Computed substitution energy and distance to the site's neighbours across point defects in crystals that contain tin

For 14 point defects in crystals that contain tin, the substitution energy and distance to the site's neighbours were calculated with MACE-MPA-0, using MACE, and the results are collected in the table.

```json
[
  {"crystal": "NaSn5", "crystal structure": "P-42_1m", "defect": "Cd-doped, cell of 24 atoms", "substitution energy (eV)": 0.8, "mean distance to neighbours (Å)": 3.75},
  {"crystal": "SiGe2Sn", "crystal structure": "R3m", "defect": "Bi-doped, +3% biaxial strain in the (0001) plane, cell of 28 atoms", "substitution energy (eV)": 0.5, "mean distance to neighbours (Å)": 2.74},
  {"crystal": "TiSn2Se6", "crystal structure": "–", "defect": "As-doped, sheet, cell of 27 atoms", "substitution energy (eV)": 1.3, "mean distance to neighbours (Å)": 2.72},
  {"crystal": "TaSn3Se8", "crystal structure": "–", "defect": "Nb-doped, sheet, cell of 24 atoms", "substitution energy (eV)": -1.1, "mean distance to neighbours (Å)": 2.64},
  {"crystal": "Si2GeSn", "crystal structure": "P-4m2", "defect": "Sb-doped, +0.75% biaxial strain in the (001) plane, cell of 32 atoms", "substitution energy (eV)": 0.2, "mean distance to neighbours (Å)": 2.64},
  {"crystal": "Ge7Sn", "crystal structure": "Amm2", "defect": "Sb-doped, cell of 32 atoms", "substitution energy (eV)": 0.3, "mean distance to neighbours (Å)": 2.64},
  {"crystal": "CdSnP2", "crystal structure": "R3m", "defect": "In-doped, cell of 28 atoms", "substitution energy (eV)": -0.3, "mean distance to neighbours (Å)": 2.62},
  {"crystal": "Si3Sn", "crystal structure": "R3m", "defect": "Ga-doped, +3% biaxial strain in the (0001) plane, cell of 28 atoms", "substitution energy (eV)": -0.1, "mean distance to neighbours (Å)": 2.57},
  {"crystal": "Si4Ge3Sn", "crystal structure": "P3m1", "defect": "In-doped, cell of 32 atoms", "substitution energy (eV)": 0.4, "mean distance to neighbours (Å)": 2.56},
  {"crystal": "SnO2", "crystal structure": "P4_2/mnm", "defect": "P-doped, cell of 24 atoms", "substitution energy (eV)": 6.4, "mean distance to neighbours (Å)": 2.35},
  {"crystal": "Sn3N4", "crystal structure": "P6_3/m", "defect": "O-doped, cell of 28 atoms", "substitution energy (eV)": -2.6, "mean distance to neighbours (Å)": 2.11},
  {"crystal": "Zn2GeSnO6", "crystal structure": "R3", "defect": "Ga-doped, cell of 40 atoms", "substitution energy (eV)": 0.1, "mean distance to neighbours (Å)": 2.01},
  {"crystal": "Ca2SnO4", "crystal structure": "Pbam", "defect": "Ge-doped, cell of 56 atoms", "substitution energy (eV)": 0.4, "mean distance to neighbours (Å)": 2.01},
  {"crystal": "Ge3Sn3N8", "crystal structure": "P-6", "defect": "Sb-doped, cell of 28 atoms", "substitution energy (eV)": 1.1, "mean distance to neighbours (Å)": 1.99}
]
```

The distance to the site's neighbours and the substitution energy show no clear relation in this table. If only the 3 crystals that contain oxygen are taken, the mean distance to the site's neighbours is 2.12 Å. For the crystals that remain it is 2.63 Å.

Each defect is taken as neutral, and any atom added or removed is exchanged with the pure element.